Calculations with PET-OMat-S, run in UPET 0.3.1, gave the volume per atom, density and elastic constant C11 of 18 crystals that contain yttrium, which are listed in the table.

```
crystal    structure  volume per atom (Å³)  density (g/cm³)  C11 (GPa)
YSc6N7          R-3m                11.974              4.5        380
YGaN2           R-3m                12.220              6.3        286
Y2InN3        I4/mmm                14.268              6.5        283
YAl8Co4       I4/mmm                14.260              4.8        273
Y4AlGa3N8       P3m1                14.851              4.9        192
YGaIn3N5         R3m                15.731              6.0        187
YScSi         I4/mmm                22.818              3.9        113
YAu        CsCl type                23.399             10.1        111
YCu        CsCl type                20.908              6.1        111
GdYPt2Sn2        R3m                24.863              9.7        110
YAg        CsCl type                24.202              6.8         96
YCl3       ReO3 type                36.810              2.2         96
Y4InAgHg2       R-3m                25.695              7.9         95
YMgAuSn        F-43m                22.919              7.8         82
Y2InPdSn4     P4/mmm                24.108              7.5         81
ErYCdHg        F-43m                25.733              9.2         79
YSn2Pb        P4/mmm                27.328              8.1         67
Na3YMgSe4      P-43m                29.369              3.1         48
```

The highest elastic constant C11 in the table was found for YSc6N7 (380 GPa), the lowest elastic constant C11 for Na3YMgSe4 (48 GPa). Crystals with a larger volume per atom mostly had a lower elastic constant C11. The tendency did not hold for GdYPt2Sn2 and YMgAuSn. Although the volume per atom of GdYPt2Sn2 was larger (24.863 Å³, compared with 22.919 Å³), its elastic constant C11 came out higher (110 GPa, compared with 82 GPa).